**Volume per atom and net spin moment per atom of crystals that contain iron**

We calculate the volume per atom and net spin moment per atom of 13 crystals that contain iron. We use PBE and run the calculations in VASP. The table below shows the results. The mean atomic mass is not a calculated result. It follows from the formula alone.

| crystal | structure | mean atomic mass (u) | volume per atom (Å³) | net moment per atom (μB) |
|---|---|---|---|---|
| Fe5Co4Pt | P4/mmm | 71.0 | 12.0 | 2.12 |
| MnFe2Co2 | Fmmm | 56.9 | 11.2 | 1.79 |
| Fe2Ni3Pt2 | I4/mmm | 96.8 | 12.7 | 1.15 |
| FeCoP | Amm2 | 48.6 | 10.9 | 0.70 |
| YCr2Fe4Ge6 | Cmcm | 65.5 | 14.3 | 0.69 |
| FeNiPtRe | Pmmm | 124.0 | 13.1 | 0.56 |
| ScFe3O6 | R3 | 30.8 | 10.6 | 0.50 |
| LaZnFe | Pm | 86.7 | 20.3 | 0.37 |
| Ti2GaFeCo2 | Cmcm | 56.5 | 13.1 | 0.35 |
| ZnFeCo4S8 | F-43m | 43.8 | 15.6 | 0.28 |
| Zr3TaFe2B | Fd-3m | 82.4 | 16.7 | 0.25 |
| Nb6Zn16FeCo6 | Fm-3m | 69.4 | 14.2 | 0.12 |
| LaFeReSi2 | Imma | 87.4 | 17.4 | 0.04 |

The volume per atom ranges from 10.6 Å³ for ScFe3O6 to 20.3 Å³ for LaZnFe. The net spin moment per atom and the volume per atom tend to move in opposite directions. A larger net spin moment per atom usually goes with a smaller volume per atom. ScFe3O6 has a net spin moment per atom of 0.50 μB and a volume per atom of 10.6 Å³. Fe2Ni3Pt2 has a larger net spin moment per atom, 1.15 μB. Its volume per atom, 12.7 Å³, is nonetheless larger. This pair goes against the trend.